Calculated volume per atom and density for crystals of space group Pnnm

Here we give calculated volume per atom and density for 14 crystals of space group Pnnm. All values come from PBEsol runs in VASP 6.6.1.

```
crystal  volume per atom (Å³)  density (g/cm³)
MgH2                     10.0              1.5
Al2O3                    13.6              2.5
FeB4                      7.0              4.7
ZnF2                     11.6              4.9
FeS2                     13.0              5.1
CrN2                      8.3              5.3
PbS2                     27.3              5.5
MoS2                     15.9              5.6
CdO2                     13.2              6.1
SnO2                     12.2              6.8
FeAs2                    14.7              7.7
NiSb2                    20.6              8.1
WS2                      16.4              8.4
RuSb2                    21.0              9.1
```

In this set, the density is highest for RuSb2 (9.1 g/cm³) and lowest for MgH2 (1.5 g/cm³). On the whole, entries whose volume per atom is larger also show a higher density.

Despite a volume per atom of 13.6 Å³, larger than the 8.3 Å³ of CrN2, Al2O3 has a density of 2.5 g/cm³, which is lower than the 5.3 g/cm³ of CrN2. Dividing the mean atomic mass by the volume per atom gives the density. For mass in u and volume in Å³, a factor of 1.6605 converts the result to g/cm³.